## Crystals that contain nitrogen compared by bulk modulus, minimum optical phonon frequency and Young's modulus

The following table gives calculated bulk modulus, minimum optical phonon frequency and Young's modulus for 9 crystals that contain nitrogen. The calculations used MACE-MPA-0 and were carried out in MACE.

| crystal | bulk modulus (GPa) | min. optical phonon at Γ (cm⁻¹) | Young's modulus (GPa) |
|---|---|---|---|
| In3SbPN (Imm2) | 66.05 | 39.3 | 55 |
| ZnGeN2 (R3m) | 146.88 | 117.8 | 196 |
| TaNb7N8 (P2/m) | 286.66 | -58.2 | 214 |
| Y4AlN5 (R-3m) | 166.70 | 74.9 | 220 |
| TiMoN (Imma) | 223.57 | 120.2 | 240 |
| Zr5WN6 (C2/m) | 262.26 | -66.7 | 287 |
| TiAlN2 (Pmmn) | 247.41 | 144.1 | 394 |
| FeMo3N4 (P2/m) | 348.09 | 54.5 | 404 |
| Ta2Nb2CN3 (C2/m) | 323.13 | 128.3 | 417 |

The table shows a positive tendency between Young's modulus and bulk modulus. A higher Young's modulus mostly comes with a higher bulk modulus. A counterexample: TiMoN (Young's modulus 240 GPa, bulk modulus 223.57 GPa) and TaNb7N8 (Young's modulus 214 GPa, bulk modulus 286.66 GPa). The Young's modulus of TiMoN is higher, yet its bulk modulus is lower. Of the crystals listed, Ta2Nb2CN3 has the highest Young's modulus (417 GPa) and In3SbPN has the lowest Young's modulus (55 GPa).

In the phonon table, a negative frequency stands for an imaginary one. When such a value appears, the structure is not stable in the form given and should not be treated as a stable result.